### Lattice parameter a and density of crystals of space group P-42m that contain carbon

We calculate the lattice parameter a and density of 7 crystals of space group P-42m that contain carbon. We use PBEsol and run the calculations in VASP 6.6.1. The table below shows the results. The mean atomic mass is not a calculated result. It follows from the formula alone.

<table>
<tr><th>crystal</th><th>a (Å)</th><th>mean atomic mass (u)</th><th>density (g/cm³)</th></tr>
<tr><td>Si2Ge5C</td><td>5.343</td><td>53.9</td><td>4.714</td></tr>
<tr><td>SiGe5C2</td><td>5.053</td><td>51.9</td><td>5.213</td></tr>
<tr><td>Si5Sn2C</td><td>5.344</td><td>48.7</td><td>4.043</td></tr>
<tr><td>Si5Ge2C</td><td>5.204</td><td>37.2</td><td>3.498</td></tr>
<tr><td>Si5SnC2</td><td>4.409</td><td>35.4</td><td>3.765</td></tr>
<tr><td>Si14GeC</td><td>5.315</td><td>29.9</td><td>2.653</td></tr>
<tr><td>Si5GeC2</td><td>4.829</td><td>29.6</td><td>3.341</td></tr>
</table>

At the top of the density scale stands SiGe5C2, with 5.213 g/cm³. At the bottom stands Si14GeC, with 2.653 g/cm³. The table shows a trend. The mean atomic mass is usually higher in crystals whose density is higher. An exception is SiGe5C2 against Si2Ge5C. Its density is higher (5.213 g/cm³ against 4.714 g/cm³), yet its mean atomic mass is lower (51.9 u against 53.9 u). Each atom of Si2Ge5C occupies more space than one of SiGe5C2, at 19.0 Å³ against 16.5 Å³. This explains the lower density of Si2Ge5C, even though its atoms are heavier.